The table below lists the density, Young's modulus, maximum zone-centre phonon frequency without LO shift and volume per atom of 9 crystals that contain vanadium, calculated with SevenNet-l3i5 in SevenNet 0.13.0. Bear in mind that these calculations say nothing about whether every crystal here can be synthesised. Some are known only as computed structures.

| crystal | density (g/cm³) | Young's modulus (GPa) | max. phonon at Γ, no LO shift (cm⁻¹) | volume per atom (Å³) |
|---|---|---|---|---|
| HfVNiSi2 (I-4m2) | 7.88 | 144.75 | 527.1 | 14.502 |
| TiVN2 (Pmm2) | 5.70 | 356.18 | 653.3 | 9.230 |
| VGaO4 (Cmmm) | 4.97 | 199.42 | 748.4 | 10.291 |
| V2MnRu (P4/mmm) | 8.31 | 205.26 | 308.2 | 12.882 |
| VCo2Ni2Si3 (Pm) | 6.61 | 115.43 | 417.2 | 11.636 |
| TiVPb2O6 (P4/mmm) | 8.19 | 182.44 | 632.4 | 12.352 |
| Hf3V2N5 (Immm) | 10.94 | 229.11 | 513.3 | 10.736 |
| Hf2V2SiGe (P4mm) | 9.47 | 114.00 | 341.7 | 16.346 |
| Ta4VN5 (I4/m) | 13.31 | 197.29 | 592.1 | 10.543 |

Crystals with a higher Young's modulus tend to have a smaller volume per atom, although the trend is not perfect. Compare V2MnRu with VCo2Ni2Si3: V2MnRu has the higher Young's modulus (205.26 GPa against 115.43 GPa) but the larger volume per atom (12.882 Å³ against 11.636 Å³).

Of the crystals in the table, 3 contain silicon. Their mean Young's modulus is 124.73 GPa, whereas that of the rest is 228.28 GPa. At the top of the range for Young's modulus is TiVN2, with 356.18 GPa. At the bottom is Hf2V2SiGe, with 114.00 GPa.